### Crystals of space group R3m that contain sulfur: effective hole mass and lattice parameter a

The table lists 6 crystals of space group R3m that contain sulfur. For each one it gives the effective hole mass and lattice parameter a. All values were calculated with r2SCAN+D3(BJ) in the unnamed plane-wave code.

```
crystal     hole mass (mₑ)  a (Å)
Cd5Te2Se2S             0.3   4.40
In2SeS                 0.3   3.95
BiSbTe2S               0.3   4.21
Zn3CdSe2S2             0.3   3.97
WS2                    0.6   3.17
InBiS3                 0.8   3.90
```

Crystals with a larger lattice parameter a tend to have a smaller effective hole mass. Not all crystals follow it. InBiS3 has a larger lattice parameter a than WS2, 3.90 Å versus 3.17 Å. Its effective hole mass, however, is larger: 0.8 mₑ versus 0.6 mₑ. Of all crystals in the table, Cd5Te2Se2S has the largest lattice parameter a (4.40 Å). WS2 has the smallest lattice parameter a (3.17 Å). 3 crystals in the table contain selenium. Their mean lattice parameter a is 4.11 Å. For the others, the mean is 3.76 Å.